## Films that contain aluminium: electron affinity, ionisation energy and band gap

Electron affinity, ionisation energy and band gap, calculated with LDA in PySCF 2.15.1, for 8 films that contain aluminium. Values are below. Structures were relaxed beforehand with a different method, PBE.

| crystal | crystal structure | film | electron affinity (eV) | ionisation energy (eV) | band gap (eV) |
|---|---|---|---|---|---|
| AlInSbAs(110) | P222_1 | 13.1 Å | 4.297 | 5.09 | 0.79 |
| Al2SeS(100) | Pmn2_1 | 11.2 Å | 4.114 | 5.26 | 1.15 |
| AlIn2As2P(010) | Cm | 6.3 Å | 4.780 | 5.35 | 0.57 |
| AlSb(110) | zinc blende | 4.4 Å | 3.892 | 5.36 | 1.47 |
| AlInAs2(11-20) | R3m | 4.2 Å | 3.941 | 5.66 | 1.72 |
| Al5AsP4(11-20) | R3m | 7.9 Å | 4.641 | 5.96 | 1.31 |
| Al2InP3(11-20) | P3m1 | 4.0 Å | 3.941 | 6.06 | 2.12 |
| AlP(110) | zinc blende | 9.7 Å | 5.064 | 6.07 | 1.00 |

Crystals with a larger electron affinity mostly have a smaller band gap. Not without exceptions. Al2InP3(11-20) is an exception with respect to AlSb(110). Its electron affinity is larger (3.941 eV against 3.892 eV), but its band gap is larger (2.12 eV against 1.47 eV). For electron affinity, AlP(110) is at the top with 5.064 eV and AlSb(110) at the bottom with 3.892 eV.